The table lists the Young's modulus, longitudinal speed of sound and density of 8 crystals that contain bismuth, calculated with PBE in the unnamed plane-wave code.

| crystal | structure | Young's modulus (GPa) | longitudinal speed of sound (km/s) | density (g/cm³) |
|---|---|---|---|---|
| Ca2NbBiO6 | Amm2 | 36.21 | 4.2 | 3.646 |
| Li4Mg3Bi | Im-3m | 46.24 | 4.1 | 3.138 |
| AlInBiAs | R3m | 57.97 | 3.6 | 5.641 |
| BaMnBiAs | I4/mmm | 65.95 | 3.3 | 6.839 |
| HfPdBi | I4mm | 68.18 | 3.1 | 12.267 |
| KHf2BiO6 | C2/m | 90.48 | 4.5 | 6.259 |
| KBiO2 | R-3m | 93.54 | 4.2 | 6.464 |
| AlGaBi2O6 | R3 | 126.23 | 4.6 | 8.428 |

The Young's modulus and the density tend to rise together. The tendency does not hold for KHf2BiO6 and BaMnBiAs. Although KHf2BiO6 has the higher Young's modulus of the two (90.48 GPa, 65.95 GPa), its density of 6.259 g/cm³ is lower than the 6.839 g/cm³ of BaMnBiAs. At 12.267 g/cm³, the density of HfPdBi is the highest in the table. That of Li4Mg3Bi, 3.138 g/cm³, is the lowest.

Calculations of this kind do not show whether all of these crystals can be made, and some exist only on paper.